For 10 crystals that contain caesium, the band gaps given below were calculated with LDA using FLEUR. A relaxation with r2SCAN preceded these calculations and fixed the structures. Only the mean atomic mass is taken from the formula. The other values are calculated.

| crystal | structure | mean atomic mass (u) | band gap (eV) |
|---|---|---|---|
| CsGaCl3 | cubic perovskite | 61.8 | 0.0 |
| CsSnIBr2 | P4/mmm | 107.7 | 0.3 |
| CsRbPtI6 | F-43m | 130.5 | 0.4 |
| CsAsI4 | Cmmm | 119.2 | 0.9 |
| CsGaCl3 | Fm-3m | 61.8 | 1.6 |
| Cs2ZrBr6 | Fm-3m | 92.9 | 2.7 |
| CsI | CsCl type | 129.9 | 3.4 |
| CsBr | rock salt | 106.4 | 3.9 |
| CsBr | CsCl type | 106.4 | 4.0 |
| CsCl | CsCl type | 84.2 | 4.8 |

No clear link between band gap and mean atomic mass can be seen in these values. One element descends its group in the series CsCl 4.8 eV, CsBr (CsCl type) 4.0 eV, CsI 3.4 eV, and the band gap becomes smaller at each step.

Of all entries, CsCl has the largest band gap (4.8 eV) and CsGaCl3 (cubic perovskite) has the smallest (0.0 eV). Averaged over the 4 crystals that contain iodine, the band gap is 1.2 eV. For the remaining crystals the mean is 2.8 eV.